## Values of mean nearest-neighbour distance, density of states near the Fermi level and surface energy calculated for films with (100) faces

Calculated values of mean nearest-neighbour distance, density of states near the Fermi level and surface energy for 11 films with (100) faces are collected in the table. All calculations used PBE and were run in GPAW 26.7.0.

| crystal | crystal structure | film | mean nearest-neighbour distance (Å) | DOS within 0.2 eV of the Fermi level (states/eV per atom) | surface energy (J/m²) |
|---|---|---|---|---|---|
| CuSeS(100) | Pca2_1 | 9.0 Å | 2.279 | 0.68 | 0.182 |
| VO2(100) | rutile | 6.9 Å | 1.845 | 0.41 | 0.546 |
| LiCu2P2(100) | I4/mmm | 3.9 Å | 2.277 | 0.46 | 0.655 |
| BaPd2As2(100) | I4/mmm | 6.8 Å | 2.688 | 0.58 | 0.683 |
| TiWO4(100) | I-4m2 | 3.9 Å | 1.863 | 0.50 | 0.689 |
| LiFeAs(100) | P4/nmm | 5.7 Å | 2.425 | 0.62 | 1.100 |
| MgMnGe(100) | P4/nmm | 7.8 Å | 2.557 | 0.71 | 1.301 |
| CaCo2P2(100) | I4/mmm | 5.8 Å | 2.307 | 0.50 | 1.317 |
| TiPt(100) | Pmma | 4.6 Å | 2.635 | 1.56 | 1.728 |
| WMoSi4(100) | C2/m | 7.9 Å | 2.551 | 0.55 | 2.347 |
| VCoSi(100) | Pnma | 11.9 Å | 2.338 | 0.78 | 3.102 |

The density of states near the Fermi level ranges from 0.41 states/eV per atom for VO2(100) to 1.56 states/eV per atom for TiPt(100). Ordered by density of states near the Fermi level, the crystals fall roughly into the same order of mean nearest-neighbour distance. VCoSi(100) is an exception: its density of states near the Fermi level is higher than that of BaPd2As2(100) (0.78 states/eV per atom against 0.58 states/eV per atom), yet its mean nearest-neighbour distance is smaller (2.338 Å against 2.688 Å).